### Band gap and ionisation energy of films that contain oxygen

Here we compare band gap and ionisation energy for 9 films that contain oxygen. The values come from calculations with PBEsol, run in GPAW 26.7.0.

| crystal | crystal structure | film | band gap (eV) | ionisation energy (eV) |
|---|---|---|---|---|
| Li2TiO3(010) | Immm | 3.9 Å | 3.28 | 6.0 |
| CsCNO(100) | Pnma | 3.9 Å | 4.56 | 5.9 |
| Na2ZnGeO4(110) | C222_1 | 10.9 Å | 2.68 | 5.5 |
| LaYO3(11-20) | P3m1 | 3.8 Å | 2.94 | 4.4 |
| HfSiO4(110) | I4_1/amd | 11.6 Å | 4.57 | 7.9 |
| MgTa2O6(010) | Pmn2_1 | 11.0 Å | 3.58 | 7.3 |
| MgZnO2(110) | – | 8 Å, Zn at the surface | 1.27 | 4.6 |
| HfTiO4(010) | P2_12_12 | 7.6 Å | 2.64 | 6.5 |
| YCuO2(11-20) | R-3m | 5.3 Å | 1.65 | 3.5 |

- Band gap and ionisation energy tend to move together. Where the band gap is larger, the ionisation energy is mostly higher.
- One exception is CsCNO(100) compared with HfTiO4(010). The band gap of CsCNO(100) is larger (4.56 eV against 2.64 eV). Its ionisation energy, 5.9 eV, is still lower than the 6.5 eV of HfTiO4(010).
- Of all the crystals here, HfSiO4(110) has the highest ionisation energy. Its value is 7.9 eV. The lowest ionisation energy is that of YCuO2(11-20), 3.5 eV.
- By band gap, CsCNO(100) and HfSiO4(110) are almost equal (4.56 eV and 4.57 eV). By ionisation energy, they are not: 5.9 eV against 7.9 eV.